## Gold vacancies in crystals that contain gold compared by maximum shift of a host atom and defect formation energy

The table lists 18 gold vacancies in crystals that contain gold with their maximum shift of a host atom and defect formation energy. We calculate all values with r2SCAN in VASP 6.6.1.

| crystal | crystal structure | defect | max. shift of a host atom (Å) | defect formation energy (eV) |
|---|---|---|---|---|
| AgAu3 | Cu3Au type | Au vacancy, cell of 31 atoms | 0.1 | 0.548 |
| Zr3Au | Pm-3n | Au vacancy, cell of 31 atoms | 0.0 | 2.910 |
| NaAu2 | cubic Laves | Au vacancy, cell of 23 atoms | 0.1 | 0.422 |
| Ga2Au | antifluorite | Au vacancy, cell of 23 atoms | 0.2 | 0.907 |
| ScAu3 | P6_3/mmc | Au vacancy, cell of 23 atoms | 0.1 | 0.972 |
| CuAu7 | Fm-3m | Au vacancy (next to 12 Au), cell of 31 atoms | 0.1 | 0.248 |
| MgAu | CsCl type | Au vacancy, cell of 31 atoms | 0.0 | -0.162 |
| CuAu3 | Cu3Au type | Au vacancy, cell of 31 atoms | 0.1 | 0.637 |
| Al2Au | antifluorite | Au vacancy, cell of 23 atoms | 0.1 | 3.381 |
| AuPt | R-3m | Au vacancy, cell of 31 atoms | 0.1 | 0.598 |
| Ag2AuSn | P4/mmm | Au vacancy, cell of 31 atoms | 0.0 | 0.577 |
| Sr2Au2AsP | P-6m2 | Au vacancy (next to 3 P), cell of 23 atoms | 0.1 | 0.879 |
| BaAu2 | P6/mmm | Au vacancy, cell of 35 atoms | 0.1 | -0.294 |
| AuPd3 | Cu3Au type | Au vacancy, cell of 31 atoms | 0.1 | 1.610 |
| SrAu2O4 | I4_1/a | Au vacancy, cell of 27 atoms | 0.2 | 4.601 |
| InAgAu3 | P3m1 | Au vacancy (next to 2 Ag, 6 Au and 3 In), cell of 29 atoms | 0.4 | 0.695 |
| MnAuSn | half-Heusler | Au vacancy, cell of 23 atoms | 0.2 | 1.850 |
| Au5Sn | R32 | Au vacancy (next to 9 Au and 3 Sn), cell of 23 atoms | 0.2 | 0.141 |

Compare the maximum shift of a host atom with the defect formation energy. No clear trend links them in this set. The Au vacancy in BaAu2 shows the lowest defect formation energy, -0.294 eV. The Au vacancy in SrAu2O4 shows the highest, 4.601 eV. Here the defects are neutral. We give their energies for atoms exchanged with the pure elements.